### A comparison of minimum direct gaps for crystals that contain sulfur

In the following table I have gathered the minimum direct gaps of 16 crystals that contain sulfur, which were obtained from TASK calculations carried out in VASP. These calculations start from crystal structures which had been relaxed with r2SCAN beforehand. While the other values come from the calculations, the mean atomic mass is fixed by the formula of each crystal.

| crystal | structure | minimum direct gap (eV) | mean atomic mass (u) |
|---|---|---|---|
| Mg2Zn3SeS4 | I-4m2 | 4.19 | 45.2 |
| MgCu2SnS4 | I-4 | 1.07 | 49.8 |
| Mg2Zn3TeS4 | R3m | 1.66 | 50.1 |
| Cu2ZnSnS4 | I-42m | 0.73 | 54.9 |
| ZrSnS4 | I-4 | 2.36 | 56.4 |
| SnS2 | Fd-3m | 2.12 | 60.9 |
| HfZnCu2S4 | I-42m | 1.85 | 62.4 |
| Ag3AsS4 | I-42m | 1.28 | 65.8 |
| HfSnS4 | I-4 | 2.53 | 70.9 |
| AlAuS2 | I-42d | 2.03 | 72.0 |
| CdS | zinc blende | 2.61 | 72.2 |
| Zn3Hg2SeS4 | I-4m2 | 1.29 | 80.5 |
| RbIrS2 | R-3m | 1.51 | 85.5 |
| Na2HgSnTe2S2 | Fmm2 | 1.09 | 85.6 |
| K2HgSnTe2S2 | Fmm2 | 1.16 | 89.6 |
| CsIrS2 | R-3m | 1.16 | 97.3 |

The two ends of the range of minimum direct gap are Mg2Zn3SeS4, with the largest minimum direct gap of 4.19 eV, and Cu2ZnSnS4, with the smallest minimum direct gap of 0.73 eV. In this table, the mean atomic mass and the minimum direct gap do not seem to be related in any clear way. Among the 3 crystals that contain mercury, the minimum direct gap averages 1.18 eV, whereas the other crystals average 1.93 eV.